Young's modulus, transverse speed of sound and volume per atom of crystals of three elements

For 14 crystals of three elements, we calculated the Young's modulus, transverse speed of sound and volume per atom with PET-OMat-S as implemented in UPET.

| crystal | Young's modulus (GPa) | transverse speed of sound (km/s) | volume per atom (Å³) |
|---|---|---|---|
| Ta3NbC4 (Cmmm) | 443 | 3.72 | 11.28 |
| Ta5NbB4 (P4/m) | 409 | 3.49 | 12.75 |
| HfTiB2 (P2_1/m) | 363 | 4.22 | 11.88 |
| RuOsP4 (P2_1/c) | 321 | 4.11 | 14.86 |
| NbCo6Mo (P4/mmm) | 297 | 3.50 | 11.79 |
| HfTaSi (Pnma) | 224 | 2.69 | 17.72 |
| Hf8AlGe3 (P422) | 202 | 2.63 | 19.62 |
| Ni3SeS (R32) | 121 | 2.61 | 14.25 |
| AlCu12Sn3 (P-6m2) | 112 | 2.23 | 13.95 |
| Ti2NiMo (P4/mmm) | 110 | 2.38 | 14.74 |
| Fe3PdN (Pm-3m) | 109 | 2.18 | 11.61 |
| Mg3CdO4 (P3m1) | 106 | 3.20 | 13.37 |
| GaIn4As5 (Imm2) | 68 | 2.26 | 28.42 |
| NaGaS2 (I-42d) | 36 | 2.23 | 23.69 |

The Young's modulus mostly increases with the transverse speed of sound, so a higher transverse speed of sound usually means a higher Young's modulus. The tendency does not hold for Mg3CdO4 and Ni3SeS. Although Mg3CdO4 has a higher transverse speed of sound, 3.20 km/s compared with 2.61 km/s, its Young's modulus of 106 GPa is lower than the 121 GPa of Ni3SeS. For the 3 crystals that contain niobium, the mean Young's modulus is 383 GPa. The remaining crystals average 161 GPa. The Young's modulus is highest for Ta3NbC4 and lowest for NaGaS2.